Here are 12 crystals that contain lanthanum. For each one we give the shear modulus, elastic constant C11 and mean nearest-neighbour distance, calculated with PBEsol in the unnamed code.

| crystal | structure | shear modulus (GPa) | C11 (GPa) | mean nearest-neighbour distance (Å) |
|---|---|---|---|---|
| K2La2Si3O10 | I4/mmm | 70.6 | 255 | 1.9353 |
| CaLa2SiO6 | R-3 | 56.2 | 251 | 1.9675 |
| Ca2LaRuO6 | R-3 | 56.2 | 236 | 2.0727 |
| NaLaTi2O6 | P4/mmm | 99.5 | 348 | 2.0754 |
| La2ReO5 | P4/n | 57.4 | 238 | 2.0854 |
| KLaMoO4 | P4/nmm | 43.8 | 204 | 2.1269 |
| La2HfPbO6 | R-3 | 45.2 | 208 | 2.1809 |
| LaAlGe | I4_1md | 52.6 | 115 | 2.7259 |
| LaGa3 | Cu3Au type | 35.9 | 117 | 3.1076 |
| LaAl | CsCl type | 32.6 | 75 | 3.2494 |
| LaIn | CsCl type | 22.0 | 65 | 3.3735 |
| Ca3La3Pb2 | R-3m | 24.5 | 76 | 3.4902 |

The mean nearest-neighbour distance spans a range from 1.9353 Å for K2La2Si3O10 to 3.4902 Å for Ca3La3Pb2. Compare the mean nearest-neighbour distance with the elastic constant C11. On the whole, a larger mean nearest-neighbour distance comes with a lower elastic constant C11. Compare NaLaTi2O6 with CaLa2SiO6. The mean nearest-neighbour distance is 2.0754 Å for NaLaTi2O6 and 1.9675 Å for CaLa2SiO6. By the tendency, you would expect the opposite of what we find: the elastic constant C11 of NaLaTi2O6 is higher, 348 GPa against 251 GPa.

These results say nothing about whether each crystal can be made. Some of them exist only on paper.